**Interlayer binding energy and work function of sheets that contain sulfur, calculated values**

The table lists the interlayer binding energy and work function of 6 sheets that contain sulfur, calculated with PBE+D3(BJ) in GPAW.

```
crystal,form,binding energy of the two layers (J/m²),work function (eV)
NbS2,"parallel, S over a hollow",0.53,6.090
TaS2,"parallel, S over a hollow",0.52,5.947
TiS2,"parallel, S over a deeper S",0.50,5.822
Ta2SiS2,"parallel, S over S",0.39,5.095
B2TeS2,"turned 180°, S over S",0.31,3.683
HfTeS,"parallel, S over Te",0.28,5.217
```

Work function and interlayer binding energy broadly go together in this set, with a larger work function usually matched by a higher interlayer binding energy. The tendency does not hold for HfTeS compared with Ta2SiS2. Although the work function of HfTeS is larger, 5.217 eV as opposed to 5.095 eV, its interlayer binding energy of 0.28 J/m² is lower than the 0.39 J/m² of Ta2SiS2. The work function ranges from 3.683 eV for B2TeS2 to 6.090 eV for NbS2.